**Point defects in crystals that contain iridium and their calculated distance to the site's neighbours, change in volume per atom and density of states near the Fermi level**

For 9 point defects in crystals that contain iridium we calculated the distance to the site's neighbours, change in volume per atom and density of states near the Fermi level with r2SCAN, using GPAW, and the results are collected in the table below.

| crystal | crystal structure | defect | mean distance to neighbours (Å) | change in volume (%) | DOS within 0.4 eV of the Fermi level (states/eV per atom) |
|---|---|---|---|---|---|
| Ti3Ir | Pm-3n | 25% Cd | 2.891 | 2.90 | 1.187 |
| Sc3Ir2RuP3 | Amm2 | 16.7% As | 2.616 | 1.53 | 0.417 |
| Pt2Ir2Si3Ge | Pm | 16.7% As | 2.635 | 1.46 | 0.188 |
| PdIrSi2 | Pmm2 | 16.7% Ga | 2.742 | 0.81 | 0.289 |
| Al3Ir | P6_3/mmc | 16.7% Ga | 2.762 | 0.31 | 0.214 |
| Hf2Ir | I4/mcm | 25% Ag | 2.849 | 0.30 | 1.028 |
| IrMo3 | Pm-3n | 25% Pt | 2.792 | 0.29 | 1.048 |
| Al2CuIr | P4/mmm | 25% Zn | 2.594 | -0.16 | 0.266 |
| IrRu3 | P-3m1 | 25% Fe | 2.681 | -0.71 | 0.871 |

On the whole, crystals with a larger distance to the site's neighbours also tend to have a higher density of states near the Fermi level, although the trend is not without exceptions. A counterexample is Al3Ir with 16.7% Ga, whose distance to the site's neighbours (2.762 Å) is larger than that of Sc3Ir2RuP3 with 16.7% As (2.616 Å) but whose density of states near the Fermi level (0.214 states/eV per atom) is lower than the value for Sc3Ir2RuP3 with 16.7% As (0.417 states/eV per atom).